# Crystals of space group R-3m and their band gaps

The table below lists the band gaps of 8 crystals of space group R-3m, as calculated with TASK in GPAW 26.7.0. All structures were first relaxed with r2SCAN, and the calculations were then performed on them. The mean atomic mass follows from the formula and is therefore not a calculated result.

| crystal | band gap (eV) | mean atomic mass (u) |
|---|---|---|
| Mg3ZnSn2O8 | 2.7 | 35.98 |
| Mg3ZnGe2O8 | 4.2 | 29.40 |
| CsLaS2 | 3.9 | 83.98 |
| NaLuS2 | 3.5 | 65.52 |
| Ge2SeS | 0.2 | 64.07 |
| SrCN2 | 5.8 | 31.91 |
| Mg3ZnSi2O8 | 5.8 | 23.03 |
| LiBiTe2 | 1.9 | 117.78 |

On the whole, the crystals with the larger band gap are those with the lower mean atomic mass. CsLaS2 and Mg3ZnSn2O8 form an exception: with band gap values of 3.9 eV and 2.7 eV, the mean atomic mass of CsLaS2 (83.98 u) is higher than that of Mg3ZnSn2O8 (35.98 u).